# Density and volume per atom for crystals that contain tin

UPET was used with PET-OMAD-S to calculate the density and volume per atom of the 19 crystals that contain tin tabulated below. Unlike the other columns, the mean atomic mass comes straight from the composition and involves no calculation of the crystal.

| crystal | structure | mean atomic mass (u) | density (g/cm³) | volume per atom (Å³) |
|---|---|---|---|---|
| Cu3Sn | Fm-3m | 77.34 | 9.3 | 13.863 |
| In3Au2PdSn6 | Cm | 129.76 | 8.7 | 24.755 |
| Tl2SnPbTe4 | C2/m | 155.63 | 8.1 | 31.933 |
| RuSn2 | rutile | 112.83 | 8.1 | 23.211 |
| CuSn2 | I4/mmm | 100.32 | 8.0 | 20.888 |
| Ba4Sn5PbO15 | P4/mmm | 63.60 | 7.6 | 13.942 |
| SnPbSe2 | Pmm2 | 120.96 | 7.3 | 27.525 |
| ScSn3 | P6_3/mmc | 100.27 | 7.0 | 23.774 |
| Sn4PbTe5 | I4/mmm | 132.00 | 7.0 | 31.487 |
| SnPbPCl | P2/m | 98.08 | 6.2 | 26.102 |
| Li2AgSn | Heusler | 60.12 | 6.1 | 16.408 |
| MgZnSn2O6 | Pm | 42.31 | 6.0 | 11.789 |
| GeSn5N8 | Pm | 55.59 | 5.9 | 15.543 |
| SnSiO4 | I4_1md | 35.13 | 5.8 | 10.018 |
| Zn2SiSnSb4 | I-4 | 95.57 | 5.5 | 28.952 |
| MgSn5As4 | P-42m | 91.75 | 5.2 | 29.386 |
| Zn2SiSnAs4 | I-4 | 72.16 | 5.2 | 23.181 |
| Si2SnC3 | P3m1 | 35.15 | 4.7 | 12.453 |
| Si3Ge2Sn | P3m1 | 58.04 | 4.2 | 22.982 |

The largest volume per atom in the table belongs to Tl2SnPbTe4 (31.933 Å³), and the smallest to SnSiO4 (10.018 Å³). There is a broad tendency for a higher mean atomic mass to go with a larger volume per atom.

RuSn2 and MgSn5As4 go against this tendency. The mean atomic mass of RuSn2 is higher (112.83 u compared with 91.75 u), but its volume per atom, at 23.211 Å³, is smaller than the 29.386 Å³ of MgSn5As4. The mean volume per atom is 11.916 Å³ for the 3 crystals that contain oxygen and 23.278 Å³ for those that do not.